The band gap, ionisation energy, mean nearest-neighbour distance and electron affinity below are computed values. We got them with LDA in CP2K, for 6 sheets that contain silicon.

| crystal | form | band gap (eV) | ionisation energy (eV) | mean nearest-neighbour distance (Å) | electron affinity (eV) |
|---|---|---|---|---|---|
| CrSiTe3 | single layer | 0.446 | 5.189 | 2.503 | 4.74 |
| SiAs | single layer | 1.711 | 5.464 | 2.338 | 3.75 |
| SiP | single layer | 1.858 | 6.049 | 2.250 | 4.19 |
| GeSiC2 | single layer | 2.341 | 5.043 | 1.779 | 2.70 |
| SiC | single layer | 2.538 | 5.330 | 1.765 | 2.79 |
| Si2CO2 | 2 layers | 2.695 | 7.611 | 1.699 | 4.92 |

For the electron affinity, the two ends are Si2CO2 at 4.92 eV and GeSiC2 at 2.70 eV. Now compare the electron affinity with the ionisation energy. A larger electron affinity mostly comes with a higher ionisation energy. The trend isn't perfect. Compare CrSiTe3 with SiAs. Electron affinity: 4.74 eV and 3.75 eV. Ionisation energy: 5.189 eV and 5.464 eV. So CrSiTe3 has the larger electron affinity, but its ionisation energy is lower.